Results for point defects in crystals that contain yttrium: maximum shift of a host atom, outward shift of the neighbours and defect formation energy

Listed are 14 point defects in crystals that contain yttrium with their maximum shift of a host atom, outward shift of the neighbours and defect formation energy, each calculated with PET-OMat-S in UPET 0.3.1.

```
crystal	crystal structure	defect	max. shift of a host atom (Å)	mean outward shift of neighbours (Å)	defect formation energy (eV)
Y4AlInN6	P3m1	Y vacancy (site 1 of 4), cell of 35 atoms	0.18	0.18	8.27
Y2CS	R-3m	Y vacancy, cell of 27 atoms	0.24	0.15	6.57
Y3ScAl4In4N12	P3m1	In vacancy (site 1 of 2), cell of 23 atoms	0.38	0.11	4.00
Y2CuAuSb4	P-4m2	Y-on-Cu antisite, cell of 32 atoms	0.14	0.09	-0.60
YPtBi	half-Heusler	Bi vacancy, cell of 23 atoms	0.08	0.08	2.94
EuY2Se4	I-42d	Y vacancy, cell of 27 atoms	0.30	0.14	4.48
YAl2N3	P-3m1	Y vacancy, cell of 23 atoms	0.09	0.08	6.06
YScTa2O8	P2	Ta vacancy (site 1 of 2), cell of 23 atoms	0.98	0.36	17.34
YRuBi	half-Heusler	Bi vacancy, cell of 23 atoms	0.25	0.18	2.69
YScGaN3	P3m1	N vacancy (next to 3 Ga and 3 Y), −3% biaxial strain in the (0001) plane, cell of 23 atoms	0.04	0.03	2.57
YSc3O6	R3	Sc vacancy (site 3 of 3), cell of 39 atoms	0.36	0.24	12.77
YAlPd	P-62m	Pd vacancy (next to 3 Al and 6 Y), cell of 26 atoms	0.13	0.02	2.20
YTaO4	P2_1	Y vacancy, cell of 23 atoms	0.93	0.19	12.12
LaYPt4Si4	Cmmm	Pt vacancy (site 1 of 2), cell of 29 atoms	0.19	-0.15	2.90
```

As a tendency, crystals whose outward shift of the neighbours is larger also have a larger maximum shift of a host atom. The tendency does not hold for the Y vacancy in Y4AlInN6 and the In vacancy in Y3ScAl4In4N12: the outward shift of the neighbours of the Y vacancy in Y4AlInN6 is larger (0.18 Å against 0.11 Å), but its maximum shift of a host atom, 0.18 Å, is smaller than that of the In vacancy in Y3ScAl4In4N12, 0.38 Å. A further exception is the Bi vacancy in YPtBi. Its outward shift of the neighbours of 0.08 Å is larger than that of the Pt vacancy in LaYPt4Si4 (-0.15 Å), yet its maximum shift of a host atom of 0.08 Å is smaller than the 0.19 Å of the Pt vacancy in LaYPt4Si4. In the table, the largest maximum shift of a host atom belongs to the Ta vacancy in YScTa2O8 (0.98 Å) and the smallest maximum shift of a host atom to the N vacancy in YScGaN3 (0.04 Å). For the 3 crystals that contain oxygen, the maximum shift of a host atom averages 0.76 Å. The remaining crystals average 0.18 Å. Energies are for neutral defects whose atoms are exchanged with the pure elements.